The table lists maximum atomic spin moment and maximum gap near the Fermi level for 12 point defects in crystals that contain zirconium. All values were calculated with PBEsol in SIESTA 5.4.2. All structures come from an earlier relaxation with r2SCAN.

```
crystal,crystal structure,defect,max. spin moment of an atom (μB),max. gap near the Fermi level (eV)
Zr3HfO8,P-42m,16.7% Y,0.1,4.02
ZrGeO4,I4_1/a,"Sc-doped, cell of 24 atoms",0.1,3.78
NaLaZr2O6,Imm2,"La vacancy, cell of 39 atoms",0.3,3.61
Zr3SiO8,P-43m,"Zr vacancy, cell of 47 atoms",0.7,3.19
Ba4Zr3O10,I4/mmm,"Cs-doped, cell of 34 atoms",0.3,2.94
ZrHf3O8,Amm2,"Hf vacancy (site 1 of 2), cell of 23 atoms",0.7,2.92
ZrO2,P4_2/nmc,6.25% Ag,0.3,2.86
Sr2ZrTiO6,I4/m,"Zr-on-Sr antisite, cell of 40 atoms",0.5,2.85
Y2Zr2O7,Fd-3m,"Zr vacancy, cell of 43 atoms",0.6,2.14
Zr3Si3N8,R3,"C-doped, cell of 28 atoms",0.3,1.56
Cs2ZrI6,Fm-3m,"Ta-doped, cell of 36 atoms",0.8,1.29
BaNaZrNbO6,F-43m,"O interstitial, cell of 31 atoms",1.3,0.63
```

Where the maximum atomic spin moment is larger, the maximum gap near the Fermi level is usually smaller. The tendency does not hold for the Zr vacancy in Zr3SiO8 and C-doped Zr3Si3N8. The Zr vacancy in Zr3SiO8 has a larger maximum atomic spin moment (0.7 μB vs. 0.3 μB). Its maximum gap near the Fermi level is nonetheless larger (3.19 eV vs. 1.56 eV).